### Films that contain potassium: band gap, surface energy and ionisation energy

The workflow computed band gap, surface energy and ionisation energy for 15 films that contain potassium. It used PBEsol as the method and the unnamed code as the program. The results are collected in the following table.

```
crystal           crystal structure    film  band gap (eV)  surface energy (J/m²)  ionisation energy (eV)
KCSN(010)                      Pbcm  16.4 Å          4.030                   0.18                   5.937
K2SiF6(110)                   Fm-3m   5.7 Å          6.924                   0.17                   8.259
KNaSe(110)             half-Heusler   7.7 Å          1.774                   0.26                   3.969
KSrCO3F(11-20)                P-6m2   7.8 Å          3.647                   0.46                   5.467
K2NaAlF6(110)                 Fm-3m   8.6 Å          5.495                   0.51                   7.520
KF(001)                   rock salt  10.6 Å          5.345                   0.19                   6.056
K2Na3Cl5(100)                I4/mmm   6.3 Å          4.086                   0.28                   5.842
K2PtC2(11-20)                 P-3m1   7.6 Å          0.339                   0.43                   2.702
KYF4(11-20)                    R-3m  10.1 Å          6.510                   0.44                   7.652
KAgTe(100)                   P4/nmm  11.8 Å          0.810                   0.30                   3.579
KAg2AsO4(100)                 I-42m   5.9 Å          0.861                   0.30                   5.279
K2BiSbTe4(010)                 C2/m   6.7 Å          0.596                   0.43                   4.198
KAuS(100)                      Cmcm   6.3 Å          2.039                   0.20                   4.643
K2HfSb2S6(10-10)                P-3   5.9 Å          0.927                   0.41                   4.462
KLaHf2O6(100)                 I-42m  11.4 Å          3.787                   1.17                   5.952
```

No clear tendency links the band gap to the surface energy in these data. The highest surface energy in the table is that of KLaHf2O6(100), 1.17 J/m². The lowest is that of K2SiF6(110), 0.17 J/m². The mean surface energy is 0.64 J/m² for the 3 crystals that contain oxygen and 0.32 J/m² for all others.